Density and elastic constant C12 of crystals that contain gold

Below are the density and elastic constant C12 of 9 crystals that contain gold. Each value comes from a PBE calculation carried out in the unnamed code.

```
crystal,density (g/cm³),C12 (GPa)
Zn2CuAu (Heusler),11.0,117.4
ScAuSn (half-Heusler),8.7,68.5
CsAu3AsCl (P3m1),6.9,9.9
Ni2AuSn (Heusler),12.0,143.4
In4AuPt (R-3m),10.0,52.9
MgAuSn (half-Heusler),8.2,52.9
Rb5AuSe3 (P-62m),3.7,18.0
Y3ScAu4 (Im-3m),10.1,75.7
Ba2AuPtAs2 (P-6m2),8.3,59.0
```

Of the crystals in the table, Ni2AuSn has the highest density, at 12.0 g/cm³, while Rb5AuSe3 has the lowest, at 3.7 g/cm³. The elastic constant C12 and the density largely go together: a higher elastic constant C12 usually comes with a higher density. Not every pair fits, however. Compared with In4AuPt, Ba2AuPtAs2 has the higher elastic constant C12, 59.0 GPa against 52.9 GPa, and still its density of 8.3 g/cm³ is lower than the 10.0 g/cm³ of In4AuPt.